### The density and mean nearest-neighbour distance of crystals of space group Fd-3m

For 8 crystals of space group Fd-3m, the following table gives the density and mean nearest-neighbour distance as calculated with MEAM in LAMMPS 22 Jul 2025. The mean atomic mass is not a result of the calculations. It follows directly from the formula.

| crystal | mean atomic mass (u) | density (g/cm³) | mean nearest-neighbour distance (Å) |
|---|---|---|---|
| Fe | 55.84 | 7.519 | 2.492 |
| CoNi | 58.81 | 8.878 | 2.496 |
| CoCu | 61.24 | 8.758 | 2.542 |
| CoPd | 82.68 | 10.500 | 2.644 |
| Ir | 192.22 | 21.298 | 2.659 |
| Pd | 106.42 | 10.982 | 2.723 |
| Zr2Ag | 96.77 | 7.436 | 2.805 |
| MgAl | 25.64 | 2.145 | 3.039 |

If you sort the crystals by mean atomic mass, the density generally climbs along with it, if not at every single step. Not all crystals follow this pattern. The mean atomic mass is higher for Zr2Ag (96.77 u) than for CoNi (58.81 u), whereas the density of Zr2Ag (7.436 g/cm³) is lower than that of CoNi (8.878 g/cm³). Zr2Ag is less dense than CoNi even though its atoms are heavier. The reason is that they take up more room: the volume per atom is 21.61 Å³ for Zr2Ag against 11.00 Å³ for CoNi. Since density is the mean atomic mass divided by the volume per atom, the extra room more than makes up for the extra mass. Looking down the density column, the largest value belongs to Ir (21.298 g/cm³) and the smallest to MgAl (2.145 g/cm³).